Calculated values only: minimum optical phonon frequency and mean nearest-neighbour distance of 14 crystals that contain arsenic, obtained with CP2K 2026.2 at the LDA level. The mean atomic mass is not a calculated result. It follows directly from the formula.

```
crystal,structure,min. optical phonon at Γ (cm⁻¹),mean nearest-neighbour distance (Å),mean atomic mass (u)
LaSb2As3,P-6m2,23.06,2.8985,101
AlGa2InBi2As2,Pm,30.87,2.5332,106
In3BiAsP,Imm2,31.40,2.6373,110
Al3BiSbAs,P3m1,39.93,2.5577,81
AlInSbAs,R3m,46.06,2.5324,85
As2Te3,C2/m,47.08,2.7355,107
SbAsTe2Se,P2_1/m,49.37,2.8336,106
AlGa2As2N,P3m1,53.08,2.1844,55
Al2InSbAs2,Imm2,53.75,2.5023,73
In2AsP,P-4m2,56.47,2.5597,84
AlInSbAs,Pmm2,57.67,2.5616,85
Al2GaB2As5,Imm2,67.60,2.2651,52
AlInAs2,P-4m2,69.41,2.4911,73
BAsO4,I-4,213.95,1.5023,25
```

At 2.8985 Å, the mean nearest-neighbour distance of LaSb2As3 is the largest in the set, while BAsO4 sits at the bottom with 1.5023 Å. Broadly, where the mean atomic mass is higher, the mean nearest-neighbour distance is larger too. AlGa2InBi2As2 and AlInSbAs (Pmm2) go against this: AlGa2InBi2As2 has the higher mean atomic mass (106 u against 85 u), yet its mean nearest-neighbour distance is smaller, 2.5332 Å against 2.5616 Å. Here too the tendency breaks down. With 110 u, In3BiAsP has a higher mean atomic mass than LaSb2As3 (101 u). Its mean nearest-neighbour distance of 2.6373 Å is nonetheless smaller than the 2.8985 Å found for LaSb2As3.